**Calculated density, volume per atom and formation energy of crystals of space group Pmm2 that contain sulfur**

Listed below are density, volume per atom and formation energy for 10 crystals of space group Pmm2 that contain sulfur. None of the values is measured, since all come from PBE+D3(BJ) calculations in VASP.

```
crystal     density (g/cm³)  volume per atom (Å³)  formation energy (eV/atom)
NbWMo2S8              5.715                 17.56                      -1.026
TaWMo2S8              6.387                 17.62                      -1.024
VMo3S8                4.854                 16.97                      -0.997
VWMo2S8               5.557                 17.01                      -0.984
TiSiS2                3.535                 16.45                      -0.747
ReMoSeS3              7.191                 17.60                      -0.627
Mo3SnSe4S4            5.907                 19.93                      -0.539
TaMoSn2S8             5.189                 20.56                      -0.524
NbWSn2S8              5.168                 20.64                      -0.508
InAuSeS               7.836                 22.40                      -0.118
```

The data show a tendency for the formation energy and the volume per atom to move together. A crystal with a higher formation energy mostly has a larger volume per atom. TiSiS2 runs against this tendency when compared with NbWMo2S8. Its formation energy is higher, with -0.747 eV/atom as opposed to -1.026 eV/atom. Its volume per atom, however, is smaller, with 16.45 Å³ as opposed to 17.56 Å³. Crystals that contain tin number 3 in this table. Their mean volume per atom is 20.38 Å³, compared with 17.94 Å³ for the others. Calculations of this kind do not show whether all of these crystals can be made. Some of them exist only on paper.